### A comparison of volume per atom, band gap and density across crystals of three elements

Using PBEsol in Quantum ESPRESSO, I worked out the volume per atom, band gap and density for 6 crystals of three elements, and these calculated values make up the table below.

\begin{tabular}{lrrrr}
\hline
crystal & structure & volume per atom (Å³) & band gap (eV) & density (g/cm³) \\
\hline
La3NbO7 & Cmcm & 14.65 & 2.9 & 6.4 \\
CdTiO3 & R32 & 11.76 & 1.9 & 5.9 \\
Sc2InN3 & P4/mmm & 11.63 & 0.2 & 5.9 \\
Nb3V2N5 & R-3m & 9.69 & 0.0 & 7.7 \\
Fe3Co3Ni2 & Pmmm & 10.72 & 0.0 & 8.9 \\
NbMo3N4 & P-3m1 & 9.96 & 0.0 & 9.1 \\
\hline
\end{tabular}

In most cases a larger volume per atom goes with a larger band gap. For the 3 crystals that contain nitrogen, the average band gap comes to 0.1 eV, against 1.6 eV for the remaining crystals.